## Table of electron affinity and minimum direct gap for films that contain oxygen

The following table summarises electron affinity and minimum direct gap for 6 films that contain oxygen. The values were computed in Quantum ESPRESSO at the RPBE level. Structures relaxed previously with PBE were used for these calculations.

```json
[
  {"crystal": "Rh2O3(0001)", "crystal structure": "R-3c", "film": "9.4 Å", "electron affinity (eV)": 4.4, "minimum direct gap (eV)": 0.46},
  {"crystal": "ZnO(10-10)", "crystal structure": "wurtzite", "film": "11.4 Å", "electron affinity (eV)": 4.6, "minimum direct gap (eV)": 1.03},
  {"crystal": "Ga2O3(100)", "crystal structure": "C2/m", "film": "12.1 Å", "electron affinity (eV)": 4.7, "minimum direct gap (eV)": 2.21},
  {"crystal": "SiGeO4(001)", "crystal structure": "P2_1/c", "film": "9.4 Å", "electron affinity (eV)": 4.3, "minimum direct gap (eV)": 2.72},
  {"crystal": "ZnWO4(001)", "crystal structure": "P2/c", "film": "10.0 Å", "electron affinity (eV)": 4.3, "minimum direct gap (eV)": 3.50},
  {"crystal": "SiO2(100)", "crystal structure": "rutile", "film": "10.6 Å", "electron affinity (eV)": 3.9, "minimum direct gap (eV)": 4.66}
]
```

The minimum direct gap and the electron affinity tend to move in opposite directions, a larger minimum direct gap usually being accompanied by a smaller electron affinity. The tendency does not hold for Ga2O3(100) compared with Rh2O3(0001). With minimum direct gap values of 2.21 eV and 0.46 eV, their electron affinities are 4.7 eV and 4.4 eV, so the electron affinity of Ga2O3(100) is larger. The largest minimum direct gap in the table is found for SiO2(100) (4.66 eV), the smallest for Rh2O3(0001) (0.46 eV).